Outward shift of the neighbours, defect formation energy and maximum shift of a host atom of oxygen vacancies in crystals that contain oxygen

Using SevenNet 0.13.0 with SevenNet-0, we calculated the outward shift of the neighbours, defect formation energy and maximum shift of a host atom of 14 oxygen vacancies in crystals that contain oxygen. The table summarises these values.

| crystal | crystal structure | defect | mean outward shift of neighbours (Å) | defect formation energy (eV) | max. shift of a host atom (Å) |
|---|---|---|---|---|---|
| CaCuO2 | P4/mmm | O vacancy, cell of 31 atoms | -0.035 | 2.04 | 0.2 |
| SiGeO4 | Cmmm | O vacancy (next to 1 Ge and 2 Si), +1.6% biaxial strain in the (001) plane, cell of 23 atoms | -0.167 | 4.54 | 0.8 |
| ZrTi2Pb3O9 | P4mm | O vacancy (site 4 of 6), cell of 29 atoms | 0.468 | 4.55 | 0.5 |
| BaSrTi2O6 | I4mm | O vacancy (6-fold site), cell of 39 atoms | 0.371 | 4.77 | 0.4 |
| MgZn2O3 | Cmc2_1 | O vacancy (site 3 of 3), cell of 23 atoms | -0.144 | 5.05 | 0.2 |
| ZnSiO3 | R32 | O vacancy (2-fold site), cell of 39 atoms | 0.308 | 5.19 | 0.3 |
| Mg5Zn3O8 | C2/m | O vacancy (site 3 of 4), cell of 31 atoms | -0.078 | 5.27 | 0.5 |
| Zr2HfTiO8 | Cm | O vacancy (site 7 of 8), cell of 35 atoms | 0.090 | 5.37 | 0.2 |
| HfTiO4 | C2/m | O vacancy (site 2 of 4), cell of 35 atoms | 0.101 | 5.40 | 0.2 |
| Mg2CdO3 | I-4m2 | O vacancy (next to 4 Mg), cell of 29 atoms | 0.327 | 5.77 | 0.3 |
| Sc2TiSiO7 | Cm | O vacancy (site 3 of 5), cell of 32 atoms | -0.269 | 5.88 | 0.3 |
| Y2SeO2 | P-3m1 | O vacancy, cell of 29 atoms | 0.160 | 5.88 | 0.2 |
| MgZnO2 | Cm | O vacancy (next to 3 Mg and 1 Zn), −2% biaxial strain in the (10-10) plane, cell of 31 atoms | -0.110 | 6.00 | 0.4 |
| TaNbAl2O8 | Cm | O vacancy (site 8 of 8), cell of 35 atoms | 0.195 | 6.00 | 0.3 |

The outward shift of the neighbours does not follow the defect formation energy in any clear way across this table. The outward shift of the neighbours ranges from -0.269 Å for the O vacancy in Sc2TiSiO7 up to 0.468 Å for the O vacancy in ZrTi2Pb3O9. For these energies, the defects are neutral and the pure elements serve as the source and sink of atoms.